Surface energy, mean nearest-neighbour distance and minimum direct gap for a set of films with (110) faces

Here are the surface energy, mean nearest-neighbour distance and minimum direct gap for 8 films with (110) faces. All values were calculated with PBEsol, using VASP.

```
crystal        crystal structure    film  surface energy (J/m²)  mean nearest-neighbour distance (Å)  minimum direct gap (eV)
Si2N2O(110)               Cmc2_1  14.1 Å                   1.95                                1.661                    3.933
Li4PC2N3(110)               Amm2   8.0 Å                   0.13                                1.590                    3.040
AgI(110)               rock salt   8.5 Å                   0.27                                2.836                    1.048
ZnS(110)             zinc blende  15.2 Å                   0.53                                2.290                    2.292
BaS(110)               rock salt   6.7 Å                   0.79                                3.108                    1.114
Ga2InP3(110)              Cmc2_1  11.6 Å                   0.68                                2.365                    1.657
AlN(110)             zinc blende  12.4 Å                   2.44                                1.859                    2.877
RbBr(110)              CsCl type  17.3 Å                   0.17                                3.503                    3.715
```

Of all the crystals here, AlN(110) has the highest surface energy (2.44 J/m²), while Li4PC2N3(110) has the lowest (0.13 J/m²). Knowing the surface energy of one of these crystals doesn't tell you much about its mean nearest-neighbour distance. For the 3 crystals that contain nitrogen, the average surface energy is 1.51 J/m². For all the others it is 0.49 J/m².